The surface energy, minimum direct gap, mean nearest-neighbour distance and ionisation energy in the following table are calculated values. They were obtained with HSE06 in the unnamed plane-wave code for 7 films with (100) faces.

```
crystal	crystal structure	film	surface energy (J/m²)	minimum direct gap (eV)	mean nearest-neighbour distance (Å)	ionisation energy (eV)
GeSn4Te5(100)	I4	19.7 Å	0.19	1.03	2.91	4.583
SrS3(100)	Aea2	6.7 Å	0.26	2.25	2.29	5.307
AlAgHg2S4(100)	I-42m	8.6 Å	0.34	2.58	2.32	6.918
SrO2(100)	Cmcm	5.2 Å	0.38	3.90	1.80	4.980
Mg2ZnSe2S(100)	Cmc2_1	6.2 Å	0.52	3.52	2.45	6.417
GaAg2BS4(100)	I-4	8.2 Å	0.59	2.68	2.09	6.406
Zn2GaNO2(100)	Cmc2_1	4.8 Å	0.88	3.01	1.90	6.099
```

- The largest minimum direct gap in the table belongs to SrO2(100) and the smallest minimum direct gap to GeSn4Te5(100).
- The surface energy and the minimum direct gap tend to move together in this table, although not every pair of crystals follows the pattern.
- Not every pair fits. Take GaAg2BS4(100) (surface energy 0.59 J/m², minimum direct gap 2.68 eV) and SrO2(100) (surface energy 0.38 J/m², minimum direct gap 3.90 eV): GaAg2BS4(100) has the higher surface energy, yet its minimum direct gap is smaller.